## Density, volume per atom and band gap of crystals of space group C2/m

Listed: density, volume per atom and band gap of 16 crystals of space group C2/m, computed with PBE+D4 in CP2K.

| crystal | density (g/cm³) | volume per atom (Å³) | band gap (eV) |
|---|---|---|---|
| K4LiGaF8 | 2.9 | 15.604 | 4.7 |
| Mg3Zn2O5 | 4.8 | 9.809 | 2.3 |
| LiAg4Cl5 | 5.0 | 20.421 | 1.3 |
| LiBiCl4 | 3.8 | 25.718 | 2.8 |
| Li2CO3 | 2.3 | 9.058 | 4.5 |
| K4LiAlF8 | 2.7 | 15.033 | 5.8 |
| NaAg4Cl5 | 4.9 | 21.507 | 1.2 |
| As2S3 | 4.0 | 20.343 | 0.8 |
| Sb2Te3 | 6.5 | 31.798 | 0.0 |
| AgPH2O2 | 3.6 | 13.348 | 2.1 |
| Ba4P2ClF | 4.2 | 32.926 | 1.4 |
| AgBiCl4 | 4.6 | 27.530 | 1.7 |
| Na2CO3 | 2.5 | 11.697 | 4.0 |
| NaLi2Bi3S6 | 5.4 | 21.949 | 1.4 |
| As2Te2Se | 6.2 | 26.045 | 0.0 |
| BaBiO3 | 7.6 | 17.185 | 0.0 |

A higher density mostly goes with a smaller band gap here. The trend is not followed by NaLi2Bi3S6 and As2S3. The density of NaLi2Bi3S6 is higher (5.4 g/cm³, against 4.0 g/cm³ for As2S3), while the band gap of NaLi2Bi3S6, at 1.4 eV, is larger than the 0.8 eV of As2S3. The 3 crystals that contain fluorine have a mean density of 3.3 g/cm³, the others a mean of 4.7 g/cm³.